### Results for crystals of four elements: Young's modulus, transverse speed of sound and mean nearest-neighbour distance

The following table covers 8 crystals of four elements. It shows their calculated Young's modulus, transverse speed of sound and mean nearest-neighbour distance, obtained with PBEsol in VASP 6.6.1.

| crystal | structure | Young's modulus (GPa) | transverse speed of sound (km/s) | mean nearest-neighbour distance (Å) |
|---|---|---|---|---|
| ScZn2Al3O8 | R-3m | 241.47 | 4.550 | 1.94 |
| HfSi2SnO8 | I-4m2 | 259.72 | 4.009 | 1.71 |
| Ba2InSbO6 | P4/mmm | 200.39 | 3.372 | 2.18 |
| AlGa2Sb2As | Imm2 | 84.54 | 2.586 | 2.52 |
| K2Na2HCl3 | I4/mmm | 29.69 | 2.497 | 2.78 |
| ScAlGa2Se6 | R3 | 55.90 | 1.971 | 2.53 |
| ZnHg2Te2S | P3m1 | 43.76 | 1.504 | 2.57 |
| MgZnAsI | P3m1 | 24.05 | 1.466 | 2.52 |

The Young's modulus and the mean nearest-neighbour distance tend to move in opposite directions. A crystal with a higher Young's modulus usually has a smaller mean nearest-neighbour distance. The tendency does not hold everywhere. Take ZnHg2Te2S and MgZnAsI. The Young's modulus of ZnHg2Te2S is 43.76 GPa and that of MgZnAsI is 24.05 GPa, so ZnHg2Te2S has the higher Young's modulus. Even so, the mean nearest-neighbour distance of ZnHg2Te2S is larger than that of MgZnAsI, 2.57 Å compared with 2.52 Å. Of all the crystals here, K2Na2HCl3 has the largest mean nearest-neighbour distance, with 2.78 Å. The smallest mean nearest-neighbour distance is found for HfSi2SnO8, with 1.71 Å.